We have now calculated the densities for 7 crystals of four elements, using LDA in SIESTA, and the results are collected in the table. Unlike the other columns, the mean atomic mass comes straight from the formula rather than from the calculations.

```
crystal,density (g/cm³),mean atomic mass (u)
Al2Ga2As3P (Pm),4.259,56.1
NiCuRh4S8 (F-43m),5.895,56.5
SiGeSn2O8 (Immm),6.263,38.8
MgHg3Se2S2 (Cm),6.820,106.0
NbW3Se5S3 (Pm),8.220,94.6
HfV2WSi4 (Pm),8.563,72.1
Pt4TeSe6S (Pm),9.698,117.8
```

As a rough rule here, the higher the density, the higher the mean atomic mass. Compare HfV2WSi4 with MgHg3Se2S2. The density is higher for HfV2WSi4 (8.563 g/cm³ against 6.820 g/cm³), but the mean atomic mass of HfV2WSi4 is lower (72.1 u against 106.0 u). MgHg3Se2S2 ends up less dense than HfV2WSi4 despite its heavier atoms, because its volume per atom is 25.8 Å³ while that of HfV2WSi4 is 14.0 Å³. The extra room per atom is enough to account for it. Of the crystals in the table, Pt4TeSe6S has the highest density, at 9.698 g/cm³, and Al2Ga2As3P the lowest, at 4.259 g/cm³.